For 10 crystals of space group C2/m, we report the density and maximum atomic spin moment as obtained from calculations with PBEsol, run in VASP.

```
crystal,density (g/cm³),max. spin moment of an atom (μB)
CrAs4H12ICl2,2.44,2.74
FeCo3Ni3Pt,11.22,2.81
Li2FeO3,4.09,1.68
CrAuO2,10.07,2.66
Ti3VO8,4.38,0.82
HfV3O8,6.15,1.03
Fe3CoNi8,9.09,2.79
Ni2Cu3,9.39,0.07
AlFeBi2O6,8.98,2.09
Ta4Co7Ni,13.54,0.20
```

Among the crystals listed, the largest maximum atomic spin moment belongs to FeCo3Ni3Pt (2.81 μB) and the smallest maximum atomic spin moment to Ni2Cu3 (0.07 μB). No clear trend connects the maximum atomic spin moment with the density here.